Table of elastic constant C13 and shear modulus for crystals that contain tantalum

Calculated here with SevenNet-0 in SevenNet: elastic constant C13 and shear modulus of 16 crystals that contain tantalum, one row per crystal.

```
crystal,structure,C13 (GPa),shear modulus (GPa)
LiTaTe2,P6_3/mmc,34.6,18
KNaTa2O6,P4/mmm,78.0,106
TiTaMo,I4mm,168.1,32
Ta3Co3SiGe2,P-6,168.4,42
TiTaSiC,R3m,154.1,71
TiTaW2,P4mm,174.1,22
Ta3NbCr2C6,P3,168.7,52
Ta4CoRu,P4/mmm,157.4,15
Sr2TaSnO6,P4/mmm,61.8,71
TaNb2VN4,P4/mmm,224.1,34
Ta2Cu3Ag,P3m1,79.3,23
TaWMoN3,P3m1,228.4,100
HfTaC2,P-3m1,156.7,129
LiTaO2,P6_3/mmc,76.3,56
LuTaS4,P-4m2,72.5,27
Ta5P6,P6_3/mcm,114.6,32
```

Range of shear modulus: from 15 GPa for Ta4CoRu up to 129 GPa for HfTaC2. For this set, elastic constant C13 shows no obvious dependence on shear modulus. Averaged over the 3 crystals that contain carbon, the shear modulus is 84 GPa. The remaining crystals average 44 GPa.